### Computed minimum optical phonon frequency, Young's modulus, transverse speed of sound and bulk modulus for crystals that contain platinum

This brief records the minimum optical phonon frequency, Young's modulus, transverse speed of sound and bulk modulus calculated for 16 crystals that contain platinum. All values came from EAM calculations run in LAMMPS 22 Jul 2025.

```json
[
  {"crystal": "AgPtMo2", "structure": "Pmm2", "min. optical phonon at Γ (cm⁻¹)": 52.79, "Young's modulus (GPa)": 89, "transverse speed of sound (km/s)": 1.610, "bulk modulus (GPa)": 139},
  {"crystal": "ZrAu7Pt", "structure": "Imm2", "min. optical phonon at Γ (cm⁻¹)": 53.34, "Young's modulus (GPa)": 57, "transverse speed of sound (km/s)": 1.075, "bulk modulus (GPa)": 146},
  {"crystal": "Cu2AgPt", "structure": "R3m", "min. optical phonon at Γ (cm⁻¹)": 54.88, "Young's modulus (GPa)": 110, "transverse speed of sound (km/s)": 1.766, "bulk modulus (GPa)": 142},
  {"crystal": "Cu3AgPt2", "structure": "Pm", "min. optical phonon at Γ (cm⁻¹)": 63.53, "Young's modulus (GPa)": 118, "transverse speed of sound (km/s)": 1.756, "bulk modulus (GPa)": 143},
  {"crystal": "PdPt3", "structure": "Pmmm", "min. optical phonon at Γ (cm⁻¹)": 74.41, "Young's modulus (GPa)": 179, "transverse speed of sound (km/s)": 1.826, "bulk modulus (GPa)": 282},
  {"crystal": "TiPdPt2", "structure": "P4mm", "min. optical phonon at Γ (cm⁻¹)": 75.07, "Young's modulus (GPa)": 124, "transverse speed of sound (km/s)": 1.752, "bulk modulus (GPa)": 188},
  {"crystal": "CoPdPt", "structure": "P3m1", "min. optical phonon at Γ (cm⁻¹)": 75.40, "Young's modulus (GPa)": 192, "transverse speed of sound (km/s)": 2.190, "bulk modulus (GPa)": 239},
  {"crystal": "NiCu2Pt", "structure": "Pmm2", "min. optical phonon at Γ (cm⁻¹)": 84.95, "Young's modulus (GPa)": 155, "transverse speed of sound (km/s)": 2.066, "bulk modulus (GPa)": 170},
  {"crystal": "Fe2NiPt", "structure": "Pmmm", "min. optical phonon at Γ (cm⁻¹)": 92.75, "Young's modulus (GPa)": 118, "transverse speed of sound (km/s)": 1.824, "bulk modulus (GPa)": 167},
  {"crystal": "Ag2Pt3", "structure": "C2/m", "min. optical phonon at Γ (cm⁻¹)": 98.71, "Young's modulus (GPa)": 168, "transverse speed of sound (km/s)": 1.860, "bulk modulus (GPa)": 230},
  {"crystal": "Fe6CoPt", "structure": "P4/mmm", "min. optical phonon at Γ (cm⁻¹)": 102.05, "Young's modulus (GPa)": 226, "transverse speed of sound (km/s)": 2.833, "bulk modulus (GPa)": 210},
  {"crystal": "Fe2Ni4PdPt", "structure": "Pmm2", "min. optical phonon at Γ (cm⁻¹)": 104.04, "Young's modulus (GPa)": 146, "transverse speed of sound (km/s)": 2.184, "bulk modulus (GPa)": 168},
  {"crystal": "AlPtMo6", "structure": "Pm-3", "min. optical phonon at Γ (cm⁻¹)": 106.12, "Young's modulus (GPa)": 270, "transverse speed of sound (km/s)": 3.183, "bulk modulus (GPa)": 231},
  {"crystal": "Zr2CuPt", "structure": "P4/mmm", "min. optical phonon at Γ (cm⁻¹)": 107.49, "Young's modulus (GPa)": 104, "transverse speed of sound (km/s)": 1.934, "bulk modulus (GPa)": 131},
  {"crystal": "FeCoPt", "structure": "Imm2", "min. optical phonon at Γ (cm⁻¹)": 107.90, "Young's modulus (GPa)": 130, "transverse speed of sound (km/s)": 1.817, "bulk modulus (GPa)": 194},
  {"crystal": "Al2Cu2Pt", "structure": "C2/m", "min. optical phonon at Γ (cm⁻¹)": 109.67, "Young's modulus (GPa)": 104, "transverse speed of sound (km/s)": 2.060, "bulk modulus (GPa)": 122}
]
```

- Crystals with a higher bulk modulus mostly had a higher Young's modulus as well.
- An exception appeared between ZrAu7Pt and Zr2CuPt. The bulk modulus was 146 GPa for ZrAu7Pt and 131 GPa for Zr2CuPt, but the Young's modulus was 57 GPa and 104 GPa, so the Young's modulus of ZrAu7Pt was lower.
- The bulk modulus hardly differed between Ag2Pt3 (230 GPa) and AlPtMo6 (231 GPa), while the Young's modulus did: 168 GPa against 270 GPa.